Table of minimum direct gap and in-plane Young's modulus for sheets that contain selenium

The table lists the minimum direct gap and in-plane Young's modulus of 10 sheets that contain selenium, calculated with PBEsol in SIESTA 5.4.2.

\begin{tabular}{lrr}
\hline
crystal & minimum direct gap (eV) & in-plane Young's modulus (N/m) \\
\hline
PdSe2 & 1.44 & 44 \\
In2TeSe & 1.25 & 46 \\
InSe & 1.71 & 49 \\
GaTlSeS & 0.47 & 51 \\
ZrTeSe & 0.60 & 53 \\
PbSe & 1.28 & 54 \\
Al2TeSe & 2.04 & 62 \\
Ga2TeSe & 1.38 & 63 \\
TiSeS & 0.80 & 65 \\
Al2SeS & 2.63 & 76 \\
\hline
\end{tabular}

- PdSe2 sits at the bottom of the in-plane Young's modulus range with 44 N/m, and Al2SeS at the top with 76 N/m.
- The values of minimum direct gap scatter without a clear dependence on in-plane Young's modulus.
- A mean in-plane Young's modulus of 64 N/m holds for the 3 crystals that contain sulfur, compared with 53 N/m for the remaining ones.